This table holds calculated densities of states near the Fermi level for 8 crystals of space group P4/mmm. The method was PBEsol, and the program was FLEUR. Structures come from an earlier relaxation with LDA. The column of mean atomic mass needs no calculation. The formula fixes it.

| crystal | DOS within 0.2 eV of the Fermi level (states/eV per atom) | mean atomic mass (u) |
|---|---|---|
| Ba6ZrSnO2 | 1.17 | 106.59 |
| RuW | 0.94 | 142.45 |
| SrVSeO2 | 0.45 | 49.91 |
| CuPbO2 | 0.33 | 75.69 |
| SrTaSeO2 | 0.31 | 75.91 |
| SrNbSeO2 | 0.31 | 58.30 |
| Ba2HfNbO6 | 0.24 | 64.21 |
| CaCuO2 | 0.17 | 33.91 |

The density of states near the Fermi level is highest for Ba6ZrSnO2 and lowest for CaCuO2. The two values are 1.17 states/eV per atom and 0.17 states/eV per atom. In most cases, where the mean atomic mass is higher, the density of states near the Fermi level is higher. Not all pairs follow the trend. SrTaSeO2 has a higher mean atomic mass than SrVSeO2 (75.91 u vs. 49.91 u). Its density of states near the Fermi level is lower, though: 0.31 states/eV per atom vs. 0.45 states/eV per atom.